For 11 crystals of space group Cm, the bulk modulus, minimum direct gap and Young's modulus were calculated with PBE in the unnamed plane-wave code and collected in the table below.

| crystal | bulk modulus (GPa) | minimum direct gap (eV) | Young's modulus (GPa) |
|---|---|---|---|
| La2SiGeO7 | 105 | 4.3 | 91.6 |
| Al3GaO6 | 177 | 3.9 | 232.9 |
| Na4SiGeO6 | 57 | 3.6 | 78.6 |
| Al3InO6 | 159 | 3.3 | 193.5 |
| HfGe2SnO8 | 162 | 2.5 | 161.6 |
| Ti4SN4O | 68 | 2.0 | 68.6 |
| Li4GeCS6 | 25 | 1.3 | 27.4 |
| CdPb4Te2Se3 | 42 | 0.7 | 36.4 |
| Ag4GeCS6 | 19 | 0.6 | 19.3 |
| Al3Ga3Sb2As4 | 57 | 0.5 | 88.9 |
| Zn3HgTe2SeS | 47 | 0.3 | 54.5 |

The crystals with the larger minimum direct gap generally also had the higher bulk modulus. An exception was Li4GeCS6: its minimum direct gap of 1.3 eV was larger than the 0.5 eV of Al3Ga3Sb2As4, yet its bulk modulus, 25 GPa, was lower than that of Al3Ga3Sb2As4, 57 GPa.